**Density and mean nearest-neighbour distance of crystals of space group Fm-3m**

The data set contains 19 crystals of space group Fm-3m. For each, the density and mean nearest-neighbour distance were calculated with PET-MAD-S 1.6, using UPET.

```
crystal     density (g/cm³)  mean nearest-neighbour distance (Å)
AlRu7                  11.2                                 2.68
In3W                   10.6                                 3.00
BaTi2PbO6               7.2                                 2.14
Li3Au                   5.9                                 2.71
Rb2GaAuF6               5.5                                 2.19
NaLaZr2O6               5.2                                 2.23
K2AgWF6                 4.7                                 2.29
Cs2TeI6                 4.6                                 3.23
Cs2GaAuCl6              4.5                                 2.69
K2AgWBr6                4.5                                 2.84
Rb2InAgBr6              4.4                                 2.94
Ca2ZrTiO6               4.2                                 2.12
Rb2GaAuCl6              4.1                                 2.66
K2PbIF6                 3.6                                 2.45
K2PbBrF6                3.5                                 2.42
K2WCl6                  3.4                                 2.61
K2PbClF6                3.4                                 2.39
Rb2LaAgCl6              3.2                                 2.94
Rb2NaSbCl6              2.9                                 2.87
```

Cs2TeI6 shows the largest mean nearest-neighbour distance in the set, 3.23 Å, while Ca2ZrTiO6 shows the smallest, 2.12 Å. Within the present data, the mean nearest-neighbour distance gives little indication of the density. A similar mean nearest-neighbour distance does not imply a similar density: AlRu7 (2.68 Å, 11.2 g/cm³) and Cs2GaAuCl6 (2.69 Å, 4.5 g/cm³) are an example.